The electron affinity and band gap of the 8 films with (001) faces in the following table are calculated values, obtained with PBE+D3(BJ) as implemented in VASP 6.6.1.

| crystal | crystal structure | film | electron affinity (eV) | band gap (eV) |
|---|---|---|---|---|
| SrPb2S3(001) | – | 9 Å, Pb at the surface | 3.3 | 1.1 |
| KI(001) | – | 10 Å, K at the surface | 1.6 | 4.0 |
| Cs2KI3(001) | – | 10 Å, Cs at the surface | 1.0 | 3.5 |
| SrS(001) | – | 9 Å, Sr at the surface | 2.0 | 2.5 |
| GeO2(001) | rutile | 7.3 Å | 6.6 | 0.5 |
| KNa2I3(001) | – | 10 Å, Na at the surface | 2.7 | 3.5 |
| MgO(001) | rock salt | 12.6 Å | 1.5 | 3.7 |
| Rb2KI3(001) | – | 10 Å, Rb at the surface | 1.4 | 4.0 |

The 4 crystals that contain potassium have a mean band gap of 3.8 eV, while the remaining ones average 2.0 eV. In general, a larger electron affinity goes along with a smaller band gap in this set. KI(001) and Cs2KI3(001) go against this: KI(001) has the larger electron affinity of the two (1.6 eV against 1.0 eV), yet its band gap is larger (4.0 eV against 3.5 eV).